**Maximum atomic spin moment and maximum gap near the Fermi level of point defects in crystals that contain aluminium: calculated values**

I calculated the maximum atomic spin moment and maximum gap near the Fermi level of 16 point defects in crystals that contain aluminium with PBEsol+D3(BJ), using SIESTA 5.4.2, and the values are collected below. The calculations start from structures previously relaxed with PBEsol.

```
crystal     crystal structure                                                                   defect  max. spin moment of an atom (μB)  max. gap near the Fermi level (eV)
Al2O3                    R-3c                                             Al vacancy, cell of 39 atoms                             0.428                                5.67
AlF3                     Cmcm                                               Pb-doped, cell of 24 atoms                             0.328                                4.85
LiAlO2                   R-3m     P-doped, −0.75% biaxial strain in the (0001) plane, cell of 28 atoms                             0.509                                4.15
NaAlSi2O6                C2/c                                             Si vacancy, cell of 39 atoms                             1.139                                4.06
AlGaO3                    R32                                             Al vacancy, cell of 39 atoms                             0.365                                3.74
Zn2AlGa3O8               R-3m                                             Zn vacancy, cell of 27 atoms                             0.484                                2.74
GaAlN2                 Pmn2_1                                                C-doped, cell of 32 atoms                             0.406                                2.52
Al2GaInO6                  Cm                               Al vacancy (6-fold site), cell of 29 atoms                             0.621                                2.49
AlGaIn2O6               P-6m2                                             In vacancy, cell of 29 atoms                             0.358                                1.83
Zn3AlInO6                 R3m                               Zn vacancy (site 2 of 3), cell of 32 atoms                             0.442                                1.63
AlInO3                    R32                                                N-doped, cell of 40 atoms                             0.666                                1.45
Al3GaIn2N6                 Cm                                                C-doped, cell of 36 atoms                             0.379                                1.38
Al4Bi2O9                 Pbam                                                N-doped, cell of 30 atoms                             0.848                                1.32
AlInCdO4                   Cm  Cd vacancy, −1.6% biaxial strain in the (11-20) plane, cell of 27 atoms                             0.400                                1.31
Al2In2AsP3                 Cm    As vacancy, +0.5% biaxial strain in the (001) plane, cell of 31 atoms                             0.254                                1.03
Al4Ga4AsP7               P3m1                               Al vacancy (site 2 of 4), cell of 47 atoms                             0.493                                0.87
```

The maximum gap near the Fermi level ranges from 0.87 eV for the Al vacancy in Al4Ga4AsP7 to 5.67 eV for the Al vacancy in Al2O3. The maximum atomic spin moment and the maximum gap near the Fermi level do not appear to be related in any clear way here. Averaged over the 7 crystals that contain indium, the maximum gap near the Fermi level is 1.59 eV, against 3.32 eV for the rest.